The table below lists the lattice parameter a, longitudinal speed of sound and elastic constant C33 of 8 crystals of space group R3 that contain oxygen, as calculated with SevenNet-0 in SevenNet.

| crystal | a (Å) | longitudinal speed of sound (km/s) | C33 (GPa) |
|---|---|---|---|
| LuSc2AlO6 | 5.296 | 7.2 | 257.37 |
| Mg2SiSnO6 | 5.102 | 7.5 | 237.60 |
| AlIn3O6 | 5.394 | 6.2 | 212.42 |
| Mg2ZrGeO6 | 5.216 | 7.1 | 195.54 |
| BaCaScNbO6 | 5.749 | 6.7 | 187.84 |
| GaCuSn2O6 | 5.378 | 5.6 | 173.32 |
| CoSnBi2O6 | 5.776 | 3.8 | 103.79 |
| ScFeBiSbO6 | 5.727 | 3.8 | 78.21 |

Among these crystals, CoSnBi2O6 has the largest lattice parameter a and Mg2SiSnO6 the smallest. A larger lattice parameter a is generally accompanied by a lower longitudinal speed of sound in this table. One exception is BaCaScNbO6. Its lattice parameter a of 5.749 Å exceeds the 5.378 Å of GaCuSn2O6, while its longitudinal speed of sound, at 6.7 km/s, is higher than that of GaCuSn2O6, at 5.6 km/s. With lattice parameters a of 5.749 Å and 5.727 Å, BaCaScNbO6 and ScFeBiSbO6 are almost alike in this respect, yet the longitudinal speed of sound is 6.7 km/s for the one and 3.8 km/s for the other.